Calculated maximum atomic spin moment and volume per atom of crystals of space group P4_2nm

For 17 crystals of space group P4_2nm, the maximum atomic spin moment and volume per atom were calculated with PBE+U, using VASP 6.6.1, and are collected in the table. The mean atomic mass was obtained from the formula, not from the calculations.

| crystal | max. spin moment of an atom (μB) | volume per atom (Å³) | mean atomic mass (u) |
|---|---|---|---|
| VTlCdF6 | 1.90 | 16.97 | 53.52 |
| VMnAuF6 | 4.68 | 14.73 | 46.32 |
| NaVPtF6 | 1.84 | 14.02 | 42.56 |
| VCuAgF6 | 1.84 | 13.71 | 37.37 |
| NaMnRhF6 | 4.66 | 13.55 | 32.76 |
| NaVMnF6 | 4.68 | 13.53 | 26.98 |
| AlFeAgF6 | 3.80 | 13.17 | 33.85 |
| NaVZnF6 | 1.90 | 12.91 | 28.14 |
| MnCuF6 | 3.21 | 12.43 | 29.06 |
| MnCoNiF6 | 4.67 | 12.39 | 31.84 |
| CoNiF6 | 1.83 | 11.71 | 28.95 |
| LiCoRhF6 | 2.79 | 11.64 | 31.42 |
| LiFeCuF6 | 4.41 | 11.40 | 26.70 |
| LiCrCuF6 | 2.90 | 11.31 | 26.27 |
| VFeReO6 | 3.71 | 11.26 | 43.22 |
| LiCoNiF6 | 3.26 | 11.02 | 26.51 |
| MnCoSbO6 | 3.24 | 10.70 | 36.85 |

Within this set, the mean atomic mass and the maximum atomic spin moment vary without a clear connection. The crystals MnCuF6 and CoNiF6 have nearly the same mean atomic mass (29.06 u and 28.95 u) but clearly different values of maximum atomic spin moment (3.21 μB and 1.83 μB).